The table lists the change in volume per atom and distance to the site's neighbours of 8 gallium-doped crystals that contain tungsten, calculated with PET-OMAD-S in UPET.

| crystal | crystal structure | defect | change in volume (%) | mean distance to neighbours (Å) |
|---|---|---|---|---|
| Al12W | Im-3 | Ga-doped, cell of 26 atoms | -0.11 | 2.8192 |
| WGe2 | I4/mmm | Ga-doped, cell of 27 atoms | -0.03 | 2.7146 |
| TaWSi2Ge2 | Amm2 | Ga-doped, cell of 36 atoms | 0.03 | 2.6960 |
| WMo2Si6 | C222 | Ga-doped, cell of 36 atoms | 0.42 | 2.6326 |
| W3Si5Ge | Fmm2 | Ga-doped, cell of 27 atoms | 0.60 | 2.6533 |
| WMo3Si4Ge4 | P4mm | Ga-doped, cell of 24 atoms | 0.65 | 2.6659 |
| WMoSi2C4 | P3m1 | Ga-doped, cell of 32 atoms | 1.14 | 2.0183 |
| W2B | I4/mcm | Ga-doped, cell of 24 atoms | 2.97 | 2.4794 |

The largest distance to the site's neighbours in the table belongs to Ga-doped Al12W (2.8192 Å), the smallest to Ga-doped WMoSi2C4 (2.0183 Å). Crystals with a larger change in volume per atom mostly have a smaller distance to the site's neighbours. An exception: Ga-doped WMo3Si4Ge4, with change in volume per atom 0.65 %, has a distance to the site's neighbours of 2.6659 Å, while Ga-doped WMo2Si6, with change in volume per atom 0.42 %, has 2.6326 Å. So Ga-doped WMo3Si4Ge4 has the larger change in volume per atom, but its distance to the site's neighbours is larger. Averaged over the 3 crystals that contain molybdenum, the distance to the site's neighbours is 2.4389 Å. For the remaining crystals it is 2.6725 Å.